Calculated ionisation energy, mean nearest-neighbour distance and electron affinity of sheets that contain zirconium

This table contains 8 sheets that contain zirconium. Their ionisation energy, mean nearest-neighbour distance and electron affinity were not taken from experiment but calculated with PBE+D3(BJ) in VASP.

```
crystal,form,ionisation energy (eV),mean nearest-neighbour distance (Å),electron affinity (eV)
ZrSnS4,4 layers,6.5,2.56,6.39
ZrSn2Se6,single layer,5.8,2.71,5.55
ZrTiN2Cl2,single layer,6.7,2.21,5.46
ZrHfS4,3 layers,6.3,2.54,5.33
Zr2TiSe5S,single layer,5.4,2.58,5.32
ZrHf2Se3S3,2 layers,5.7,2.58,5.16
ZrHf2Se4S2,single layer,5.6,2.60,5.10
ZrHf2Se6,single layer,5.5,2.67,5.03
```

The electron affinity and the ionisation energy largely increase together: the higher the ionisation energy, the larger the electron affinity in most cases. An exception to this tendency is ZrHf2Se4S2: its ionisation energy is higher than that of Zr2TiSe5S (5.6 eV against 5.4 eV), yet its electron affinity is smaller (5.10 eV against 5.32 eV). Of the crystals listed, 5 contain selenium. Their mean ionisation energy is 5.6 eV, against 6.5 eV for the remaining entries. The highest ionisation energy in the table is found for ZrTiN2Cl2 (6.7 eV), the lowest for Zr2TiSe5S (5.4 eV).